Listed below are 8 point defects in crystals that contain gold together with their distance to the site's neighbours, density of states near the Fermi level and change in volume per atom. These quantities were computed at the r2SCAN level, and the unnamed code was used for all calculations.

| crystal | crystal structure | defect | mean distance to neighbours (Å) | DOS within 0.4 eV of the Fermi level (states/eV per atom) | change in volume (%) |
|---|---|---|---|---|---|
| AgAu2Pt3 | C2 | 16.7% Li | 2.816 | 0.56 | -1.18 |
| Cu5Au2Pd | P4/mmm | Mg-doped, cell of 32 atoms | 2.677 | 0.27 | -0.21 |
| ThAl2Au2 | P4/nmm | 10% La | 3.395 | 0.42 | 0.33 |
| In3Au2Sn | R-3m | 25% Cd | 2.978 | 0.34 | 3.32 |
| Cu5Au3Sn8 | P2/m | 6.25% Ga | 2.685 | 0.32 | -1.22 |
| Au | fcc | 1.85% Ca | 2.962 | 0.28 | 0.81 |
| YAuGe | P6_3mc | Hf-doped, cell of 24 atoms | 3.181 | 0.25 | -1.69 |
| In2Au | antifluorite | 12.5% Ag | 2.850 | 0.36 | -1.68 |

The density of states near the Fermi level ranges from 0.25 states/eV per atom for Hf-doped YAuGe to 0.56 states/eV per atom for AgAu2Pt3 with 16.7% Li. No consistent trend linking the density of states near the Fermi level to the change in volume per atom can be identified from the values listed.